Calculated values of the volume per atom and density for 10 crystals with the cubic Laves structure that contain oxygen are collected in the table. The calculations used PBE in VASP. The mean atomic mass is not a result of the calculations. It follows directly from the formula.

\begin{tabular}{lrrr}
\hline
crystal & volume per atom (Å³) & mean atomic mass (u) & density (g/cm³) \\
\hline
CO2 & 8.7 & 14.7 & 2.79 \\
BO2 & 9.2 & 14.3 & 2.57 \\
AlO2 & 10.1 & 19.7 & 3.22 \\
SnO2 & 12.9 & 50.2 & 6.47 \\
Zn2O & 13.3 & 48.9 & 6.13 \\
TlO2 & 13.7 & 78.8 & 9.52 \\
Mg2O & 17.5 & 21.5 & 2.04 \\
Zr2O & 19.5 & 66.1 & 5.62 \\
In2O & 23.8 & 81.9 & 5.72 \\
Ca2O & 28.9 & 32.1 & 1.84 \\
\hline
\end{tabular}

Of all the crystals listed, Ca2O has the largest volume per atom (28.9 Å³) and CO2 the smallest (8.7 Å³). A higher mean atomic mass mostly goes with a larger volume per atom in this table. The tendency does not hold for TlO2 and Ca2O: TlO2 has the higher mean atomic mass, 78.8 u against 32.1 u, but a smaller volume per atom, 13.7 Å³ against 28.9 Å³.